## The minimum direct gap and electron affinity of single layers, calculated

For 8 single layers, the table shows minimum direct gap and electron affinity. These are results of PBE calculations run in PySCF 2.15.1. Crystal structures were relaxed with r2SCAN before these calculations.

```
crystal	minimum direct gap (eV)	electron affinity (eV)
InCl3	3.92	4.28
InBr3	3.10	4.29
InI3	1.93	4.50
PtSe2	1.61	4.27
Bi2S3	1.51	5.31
Bi2Se3	1.30	5.06
Bi2Te3	1.23	4.50
SnSe2	1.19	5.37
```

Of the crystals listed, SnSe2 has the largest electron affinity (5.37 eV). The smallest belongs to PtSe2 (4.27 eV). Broadly, as the electron affinity rises here, the minimum direct gap falls.

InBr3 and PtSe2 are an exception. The electron affinity of InBr3, 4.29 eV, exceeds that of PtSe2, 4.27 eV, yet the minimum direct gap of InBr3 is larger: 3.10 eV against 1.61 eV. Mean electron affinity: 4.36 eV for the 3 crystals that contain indium, 4.90 eV for the rest. InCl3 and PtSe2 have nearly the same electron affinity (4.28 eV and 4.27 eV) but clearly different minimum direct gap: 3.92 eV against 1.61 eV.